The values in the table are computed ones: the volume per atom and band gap of 16 crystals of space group Fm-3m that contain oxygen, from PBEsol runs in VASP.

| crystal | volume per atom (Å³) | band gap (eV) |
|---|---|---|
| BaSrNb2O6 | 13.2 | 0.0 |
| TiRePb2O6 | 12.3 | 0.0 |
| Sr6SnO8 | 17.2 | 2.4 |
| BaSrV2O6 | 11.6 | 0.0 |
| Sr2AlSbO6 | 11.8 | 2.2 |
| Ca2AlBiO6 | 12.0 | 0.6 |
| La2ZrZnO6 | 13.0 | 1.7 |
| HfV2PbO6 | 10.8 | 0.0 |
| Sr2GaSbO6 | 12.2 | 1.0 |
| Ba2PrSbO6 | 15.6 | 0.0 |
| LaNbPb2O6 | 15.7 | 1.6 |
| NaLiTa2O6 | 12.2 | 2.3 |
| La2AlBiO6 | 13.6 | 0.8 |
| Ca6SiSnO2 | 21.1 | 0.0 |
| Sr2PdWO6 | 13.1 | 0.0 |
| RbLaV2O6 | 11.3 | 0.0 |

Sorted from the largest volume per atom to the smallest volume per atom, the list starts with Ca6SiSnO2 at 21.1 Å³ and ends with HfV2PbO6 at 10.8 Å³. In this table the volume per atom and the band gap show no clear relation to each other.